# Calculated transverse speed of sound and elastic constant C12 of crystals that contain tantalum

Using UPET with PET-MAD-S 1.6, we computed the transverse speed of sound and elastic constant C12 of 13 crystals that contain tantalum, and the table reports the results.

```
crystal	structure	transverse speed of sound (km/s)	C12 (GPa)
TaNbN	P4/nmm	3.10	212
Ta2NbW2C5	R-3m	3.25	168
TiTaNb2N4	R3m	3.34	160
Ta2VN3	P-6m2	4.35	154
TaNb4VN6	P-62m	4.77	138
Ta2W2Mo	I4mm	2.17	137
TaP	P-62m	2.29	127
Ta3V3GaGe	R3	2.45	121
Ta3Nb2	I4/mmm	1.38	108
K2TaVO6	P4/mmm	4.78	83
Hf6Ta	I4/mmm	1.58	54
K2TaBiO6	P4/mmm	3.97	46
KTaS3	cubic perovskite	3.16	44
```

The elastic constant C12 ranges from 44 GPa for KTaS3 to 212 GPa for TaNbN. The data give no clear sign that the transverse speed of sound depends on the elastic constant C12. A similar elastic constant C12 does not imply a similar transverse speed of sound, as TaNb4VN6 and Ta2W2Mo show: 138 GPa and 137 GPa in elastic constant C12, but 4.77 km/s and 2.17 km/s in transverse speed of sound.